Volume per atom, formation energy and minimum direct gap in a set of crystals that contain antimony

The table below gives the volume per atom, formation energy and minimum direct gap of 8 crystals that contain antimony. I calculated all values with SCAN in VASP 6.6.1.

```
crystal     structure  volume per atom (Å³)  formation energy (eV/atom)  minimum direct gap (eV)
B2SbAs          P-4m2                15.834                      0.2062                     1.07
Ga5SbAs2P2       Imm2                22.778                     −0.3245                     0.66
K2Be2SbAs       P-6m2                25.137                     −0.3827                     0.98
RbLi2Sb       Heusler                25.349                     −0.4964                     1.93
AlInSbAs          R3m                28.680                     −0.2975                     0.28
GaAlSb2          P3m1                29.016                     −0.1683                     0.25
Sr4Sb2O        I4/mmm                30.636                     −1.7695                     1.43
Ba2SbI           P3m1                52.795                     −1.5690                     1.77
```

A higher formation energy usually goes with a smaller minimum direct gap in this table. The tendency does not hold for B2SbAs and Ga5SbAs2P2. The formation energy is 0.2062 eV/atom for B2SbAs and −0.3245 eV/atom for Ga5SbAs2P2, so it is higher for B2SbAs, whereas the minimum direct gap of B2SbAs (1.07 eV) is larger than that of Ga5SbAs2P2 (0.66 eV). RbLi2Sb and Sr4Sb2O form another exception. In my results the formation energy of RbLi2Sb is −0.4964 eV/atom and that of Sr4Sb2O is −1.7695 eV/atom, making it the higher formation energy of the two. The minimum direct gap of RbLi2Sb, however, is 1.93 eV, which is larger than the 1.43 eV found for Sr4Sb2O. Among these crystals, the formation energy reaches its maximum of 0.2062 eV/atom for B2SbAs and its minimum of −1.7695 eV/atom for Sr4Sb2O.